This table covers 18 crystals that contain nitrogen. Its columns give the Young's modulus, bulk modulus, density and Poisson's ratio. The numbers come from PBEsol calculations run in VASP. One caution applies here. Some of these crystals exist only on paper. Calculations of this kind do not tell us whether all of them can be made.

| crystal | Young's modulus (GPa) | bulk modulus (GPa) | density (g/cm³) | Poisson's ratio |
|---|---|---|---|---|
| In3SbN2 (I-4m2) | 20 | 83 | 6.602 | 0.4593 |
| Ti3AlN4 (P3m1) | 160 | 203 | 4.072 | 0.3692 |
| W3P2N (R32) | 265 | 284 | 13.403 | 0.3446 |
| Ta3MoN2 (P3m1) | 306 | 287 | 14.253 | 0.3225 |
| Hf3Si3N8 (R3) | 198 | 161 | 7.569 | 0.2949 |
| AlGa5As2N4 (P3m1) | 144 | 115 | 5.526 | 0.2924 |
| Al3PN2 (Imm2) | 201 | 146 | 2.962 | 0.2700 |
| Ga2InB2N5 (I-4m2) | 325 | 228 | 6.010 | 0.2619 |
| Nb2CN (P4/mmm) | 479 | 329 | 8.187 | 0.2569 |
| TiGaN2 (P4/mmm) | 350 | 239 | 6.311 | 0.2560 |
| GeSn2N4 (R3m) | 275 | 188 | 7.150 | 0.2559 |
| La4As3N (Pm-3m) | 115 | 78 | 6.278 | 0.2536 |
| HfTi2N3 (Immm) | 450 | 287 | 8.692 | 0.2391 |
| Sc2Al2GaN5 (R-3m) | 393 | 231 | 4.859 | 0.2166 |
| Sc5InN6 (P4/mmm) | 356 | 206 | 5.124 | 0.2118 |
| Ti3C2N (I4/mmm) | 498 | 279 | 5.187 | 0.2026 |
| ZrHf2C2N (P3m1) | 471 | 259 | 11.109 | 0.1968 |
| B2PN (R3m) | 434 | 222 | 3.175 | 0.1746 |

A pattern appears when we sort by bulk modulus. As the bulk modulus becomes higher, the Young's modulus mostly becomes higher. Some crystals may break the pattern. Not every crystal follows this trend. Compare W3P2N with B2PN. W3P2N has the higher bulk modulus of the two, 284 GPa against 222 GPa. Yet its Young's modulus is lower, 265 GPa against 434 GPa. The table contains 3 crystals that contain carbon. For these, the mean Young's modulus comes to 483 GPa. For all others it comes to 266 GPa.